# Calculated mean nearest-neighbour distance, density of states near the Fermi level and work function of films with (010) faces

Here we look at 17 films with (010) faces. For each one, PBE calculations in GPAW 26.7.0 gave the mean nearest-neighbour distance, density of states near the Fermi level and work function shown in the table.

| crystal | crystal structure | film | mean nearest-neighbour distance (Å) | DOS within 0.2 eV of the Fermi level (states/eV per atom) | work function (eV) |
|---|---|---|---|---|---|
| TiMoSi2(010) | – | 8 Å, Mo at the surface | 2.64 | 0.77 | 4.200 |
| NbW(010) | Cmme | 4.6 Å | 2.67 | 1.20 | 4.509 |
| Ba2AlAs(010) | – | 8 Å, Al at the surface | 3.02 | 1.01 | 2.904 |
| ZnCuS2(010) | Pmc2_1 | 19.5 Å | 2.28 | 0.71 | 5.676 |
| TaWO4(010) | Cmmm | 14.2 Å | 1.98 | 0.45 | 4.868 |
| Ni2SiGe(010) | Pmc2_1 | 17.2 Å | 2.31 | 0.44 | 4.332 |
| TiAlAs(010) | Fdd2 | 11.1 Å | 2.63 | 0.70 | 3.826 |
| In8CuAu(010) | C222 | 11.9 Å | 2.80 | 0.49 | 3.899 |
| MgAl2(010) | Cmmm | 18.9 Å | 2.91 | 0.41 | 3.818 |
| WMo(010) | Cmmm | 6.8 Å | 2.69 | 0.91 | 4.731 |
| SiC(010) | Cm | 5.6 Å | 1.69 | 0.27 | 4.827 |
| TaMo(010) | Cmmm | 14.0 Å | 2.75 | 0.80 | 4.634 |
| WSiGe(010) | Fmm2 | 7.0 Å | 2.55 | 0.64 | 4.353 |
| FeCo(010) | Cmmm | 8.1 Å | 2.42 | 0.90 | 4.871 |
| MoGeO4(010) | Cmmm | 6.7 Å | 1.89 | 0.38 | 5.325 |
| Cu2AgSn(010) | P2_1/m | 6.7 Å | 2.69 | 0.32 | 4.471 |
| WMoSi4(010) | Cmmm | 15.7 Å | 2.58 | 0.33 | 4.461 |

The mean nearest-neighbour distance ranges from 1.69 Å for SiC(010) up to 3.02 Å for Ba2AlAs(010). Crystals with a larger mean nearest-neighbour distance mostly have a smaller work function.

Not every pair follows this. For WMo(010) and Ni2SiGe(010) the mean nearest-neighbour distance is 2.69 Å and 2.31 Å, and the work function is 4.731 eV and 4.332 eV, so WMo(010) has the larger mean nearest-neighbour distance but the larger work function. Likewise, TaMo(010) has a larger mean nearest-neighbour distance than TiAlAs(010) (2.75 Å and 2.63 Å), while its work function is larger (4.634 eV and 3.826 eV). Compare ZnCuS2(010) and Ni2SiGe(010): the mean nearest-neighbour distance is almost equal (2.28 Å against 2.31 Å), while the work function is 5.676 eV against 4.332 eV.